**Tabulated minimum direct gap and density for crystals that contain phosphorus**

The table below lists the minimum direct gap and density of 18 crystals that contain phosphorus. All values were calculated with MS2 using GPAW 26.7.0.

| crystal | minimum direct gap (eV) | density (g/cm³) |
|---|---|---|
| Al3AsP2 (P3m1) | 2.88 | 2.8 |
| Al2GaP3 (I-4m2) | 2.28 | 2.9 |
| AlInP2 (P3m1) | 2.06 | 3.7 |
| Al2GaAs2P (Imm2) | 1.95 | 3.8 |
| CsK2P (Heusler) | 1.78 | 3.0 |
| AlGaAsP (Pmm2) | 1.78 | 3.9 |
| AlIn3P4 (P-43m) | 1.71 | 4.3 |
| Ga3AsP2 (P3m1) | 1.63 | 4.5 |
| Al2InAsP2 (P3m1) | 1.60 | 3.7 |
| KSnP (P6_3mc) | 1.42 | 3.6 |
| Ga2AsP (P3m1) | 1.26 | 4.7 |
| GaInP2 (R3m) | 1.10 | 4.4 |
| AlIn2AsP2 (P3m1) | 1.09 | 4.4 |
| LaAlAsP (P3m1) | 0.88 | 4.0 |
| Ba2TlPCl2 (P-6m2) | 0.78 | 4.6 |
| AlIn3As3P (P3m1) | 0.66 | 5.0 |
| Al2GaSbP2 (P3m1) | 0.48 | 3.7 |
| GaIn2As2P (Imm2) | 0.41 | 5.2 |

The density and the minimum direct gap are broadly related in the opposite sense, a higher density usually going with a smaller minimum direct gap. An exception is provided by Ga3AsP2 and Al2GaSbP2. The density is higher for Ga3AsP2, at 4.5 g/cm³ compared with 3.7 g/cm³, yet the minimum direct gap of Ga3AsP2 is larger, at 1.63 eV compared with 0.48 eV. At one end of the range lies Al3AsP2, with a minimum direct gap of 2.88 eV, and at the other end lies GaIn2As2P, with a minimum direct gap of 0.41 eV.